# Calculated lattice parameter a and longitudinal speed of sound of crystals with the cubic perovskite structure

This table gives 9 crystals with the cubic perovskite structure and their lattice parameter a and longitudinal speed of sound. All values come from r2SCAN+rVV10 calculations run in VASP.

```
crystal  a (Å)  longitudinal speed of sound (km/s)
CsCdCl3  5.223                                3.93
RbCdCl3  5.183                                4.10
KCdCl3   5.163                                4.36
KTaSe3   5.067                                4.62
KTaS3    4.829                                5.82
KCdF3    4.379                                5.00
KCoF3    4.017                                5.71
SrCrO3   3.812                                7.87
SrMnO3   3.790                                8.04
```

Among these crystals, the longitudinal speed of sound is highest for SrMnO3 and lowest for CsCdCl3. The values are 8.04 km/s and 3.93 km/s. The lattice parameter a and the longitudinal speed of sound tend to move in opposite directions. A larger lattice parameter a usually goes with a lower longitudinal speed of sound. Compare KTaS3 and KCdF3. The lattice parameter a is 4.829 Å for KTaS3 and 4.379 Å for KCdF3. The longitudinal speed of sound is 5.82 km/s for KTaS3 and 5.00 km/s for KCdF3. So KTaS3 has the larger lattice parameter a but the higher longitudinal speed of sound.